For 6 films that contain oxygen, work function and density of states near the Fermi level were calculated with rev-vdW-DF2 in VASP. The table sums up what came out. Before these calculations, the structures were relaxed with a different method, r2SCAN.

| crystal | crystal structure | film | work function (eV) | DOS within 0.2 eV of the Fermi level (states/eV per atom) |
|---|---|---|---|---|
| RuWO4(100) | Cmmm | 13.5 Å | 5.93 | 0.604 |
| IrWO4(010) | Cmmm | 13.4 Å | 5.05 | 0.338 |
| Rh2WO6(001) | P4_2/mnm | 18.0 Å | 4.66 | 0.440 |
| Sr2AlO4(001) | I4/mmm | 18.7 Å | 4.36 | 1.078 |
| CsO2(001) | I4/mmm | 14.3 Å | 4.31 | 2.359 |
| Sr2VO4(001) | I4/mmm | 6.3 Å | 2.02 | 0.408 |

Of all the crystals listed, RuWO4(100) has the largest work function (5.93 eV) and Sr2VO4(001) the smallest (2.02 eV). We could not find any clear link between work function and density of states near the Fermi level in these results. Although Sr2AlO4(001) and CsO2(001) nearly match in work function, at 4.36 eV and 4.31 eV, they are well apart in density of states near the Fermi level, at 1.078 states/eV per atom and 2.359 states/eV per atom. Taking the 3 crystals that contain tungsten as one group, their mean work function is 5.21 eV, while the rest of the table averages 3.56 eV.